Crystals that contain niobium: minimum optical phonon frequency, formation energy and Young's modulus

Calculated minimum optical phonon frequency, formation energy and Young's modulus for 9 crystals that contain niobium. Method: PBEsol. Code: unnamed code.

```
crystal,structure,min. optical phonon at Γ (cm⁻¹),formation energy (eV/atom),Young's modulus (GPa)
NbAlC2,P3m1,224.12,0.04,188.66
Nb2C,CdI2 type,155.09,-0.55,158.29
NbAlO4,Pnc2,144.10,-2.86,212.56
HfTaNbC3,Imm2,141.37,-0.80,534.12
NbAl6W,P4/mmm,121.41,-0.27,226.07
NbO2,I4_1/a,65.99,-2.62,226.23
TiNb2N3,C2/m,57.26,-1.43,416.29
Nb4WMo5,P4/mmm,52.21,-0.11,271.16
Li2NbVO6,R-3,-331.65,-2.42,251.50
```

Largest value of Young's modulus is for HfTaNbC3 (534.12 GPa). Smallest is for Nb2C (158.29 GPa). Where the minimum optical phonon frequency is higher, the Young's modulus is mostly lower. HfTaNbC3 and Li2NbVO6 go against this. Minimum optical phonon frequency: 141.37 cm⁻¹ for HfTaNbC3, -331.65 cm⁻¹ for Li2NbVO6. Young's modulus: 534.12 GPa for HfTaNbC3, 251.50 GPa for Li2NbVO6. So HfTaNbC3 has the higher minimum optical phonon frequency but the higher Young's modulus. NbAlO4 and HfTaNbC3 have nearly the same minimum optical phonon frequency (144.10 cm⁻¹ and 141.37 cm⁻¹). Their Young's moduli differ clearly: 212.56 GPa and 534.12 GPa. Negative values in the phonon table are imaginary frequencies. The structure is not stable in this form.